Computed maximum shift of a host atom and defect formation energy for selected gallium vacancies in crystals that contain phosphorus

The values in the table were not taken from experiment but calculated with PBE in VASP: they gave the maximum shift of a host atom and defect formation energy of 18 gallium vacancies in crystals that contain phosphorus.

```
crystal      crystal structure                                                                                         defect  max. shift of a host atom (Å)  defect formation energy (eV)
GaInP2                      Cm                                                     Ga vacancy (site 1 of 3), cell of 35 atoms                           0.16                          4.09
Ga3PO7                     R3m                                                                   Ga vacancy, cell of 32 atoms                           0.23                          9.54
Al2Ga4Sb3P3              P-4m2                                                     Ga vacancy (site 2 of 2), cell of 23 atoms                           0.89                          2.35
Ga4SbAs2P                   Pm  Ga vacancy (next to 3 As and 1 Sb), −2.4% biaxial strain in the (001) plane, cell of 31 atoms                           0.55                          2.34
AlGaPN                    P3m1                                                                   Ga vacancy, cell of 35 atoms                           0.45                          2.96
GaBP2                      R3m                           Ga vacancy, +1% biaxial strain in the (0001) plane, cell of 27 atoms                           0.40                          2.48
GaInAsP                    R3m                                                                   Ga vacancy, cell of 27 atoms                           0.28                          3.64
Al5Ga3Sb4P4                R3m                                                     Ga vacancy (site 2 of 3), cell of 47 atoms                           0.43                          1.63
GaB3P4                   P-43m                                                                   Ga vacancy, cell of 31 atoms                           0.20                          2.58
Al3GaSb2P2               P-4m2                                                                   Ga vacancy, cell of 31 atoms                           0.39                          1.60
Ga2In3As4P                 R3m                                                     Ga vacancy (site 1 of 2), cell of 29 atoms                           0.58                          3.16
AlGaInP3                    Cm                                                                   Ga vacancy, cell of 35 atoms                           0.20                          4.47
AlGa2In3P6                P3m1                                                     Ga vacancy (site 1 of 2), cell of 35 atoms                           0.17                          4.33
Al3Ga2As2P3                 Cm                                            Ga vacancy (next to 2 As and 2 P), cell of 29 atoms                           0.21                          3.96
GaIn3P4                  P-4m2                          Ga vacancy, +1.6% biaxial strain in the (001) plane, cell of 31 atoms                           0.10                          4.05
Ga3BiP2                  I-4m2                                            Ga vacancy (next to 2 Bi and 2 P), cell of 29 atoms                           0.48                          0.80
Ga6Sb2As3P                Pmm2                                                     Ga vacancy (site 5 of 6), cell of 23 atoms                           1.02                          2.24
Ga4AsP3                  P-43m                                                                   Ga vacancy, cell of 31 atoms                           0.30                          4.00
```

Of all entries, the Ga vacancy in Ga6Sb2As3P had the largest maximum shift of a host atom (1.02 Å) and the Ga vacancy in GaIn3P4 the smallest maximum shift of a host atom (0.10 Å). The table showed a tendency for the defect formation energy to be lower in crystals whose maximum shift of a host atom was larger. Comparing the Ga vacancy in Ga2In3As4P with the Ga vacancy in Al3GaSb2P2 gave a counterexample. The maximum shift of a host atom of the Ga vacancy in Ga2In3As4P, 0.58 Å, was larger than that of the Ga vacancy in Al3GaSb2P2, 0.39 Å, whereas its defect formation energy, 3.16 eV, was higher than the 1.60 eV found for the Ga vacancy in Al3GaSb2P2. The defects were neutral, and their energies were for atoms exchanged with the pure elements.